Degree of spin polarisation near the Fermi level and volume per atom for a set of crystals that contain tellurium

Here 6 crystals that contain tellurium are compared by their degree of spin polarisation near the Fermi level and volume per atom, each value calculated with rev-vdW-DF2 as implemented in VASP 6.6.1.

```
crystal     structure  degree of spin polarisation (%)  volume per atom (Å³)
MnNiTe2           R3m                            32.67                 23.11
MnIn2GeTe5       P3m1                            11.33                 28.60
FeTe        NiAs type                            22.38                 18.04
FeTe2       CdI2 type                            62.96                 22.82
VMoTe4          P-6m2                            24.99                 25.18
TaFeTe2S2       P-6m2                            10.23                 20.85
```

No clear connection between degree of spin polarisation near the Fermi level and volume per atom can be read from these values. Of all entries, MnIn2GeTe5 shows the largest volume per atom (28.60 Å³), while FeTe shows the smallest (18.04 Å³).